**Density of states near the Fermi level, maximum zone-centre phonon frequency without LO shift and elastic constant C12 of crystals that contain tungsten**

Using the unnamed code at the PBEsol level, we obtain the density of states near the Fermi level, maximum zone-centre phonon frequency without LO shift and elastic constant C12 for 8 crystals that contain tungsten. The table below summarizes them.

| crystal | structure | DOS within 0.2 eV of the Fermi level (states/eV per atom) | max. phonon at Γ, no LO shift (cm⁻¹) | C12 (GPa) |
|---|---|---|---|---|
| TaWCN | P3m1 | 0.1 | 725.51 | 236 |
| AlIr2W | P4/mmm | 0.2 | 367.19 | 126 |
| Ta3W2N5 | P-6m2 | 0.4 | 614.27 | 196 |
| TaW2N3 | P-6m2 | 0.4 | 513.14 | 190 |
| TiWN | P4/nmm | 0.8 | 546.84 | 224 |
| Hf2TaWN2 | P4mm | 0.8 | 528.81 | 224 |
| TaIrWMo | F-43m | 1.0 | 215.49 | 259 |
| Ta8W | I4/mmm | 1.2 | 158.39 | 170 |

Ta8W shows the highest density of states near the Fermi level in the table (1.2 states/eV per atom), while TaWCN shows the lowest (0.1 states/eV per atom). On the whole, the density of states near the Fermi level falls as the maximum zone-centre phonon frequency without LO shift rises, although the trend admits exceptions. Compare TiWN with AlIr2W. The maximum zone-centre phonon frequency without LO shift of TiWN is higher (546.84 cm⁻¹ against 367.19 cm⁻¹), while its density of states near the Fermi level is higher (0.8 states/eV per atom against 0.2 states/eV per atom).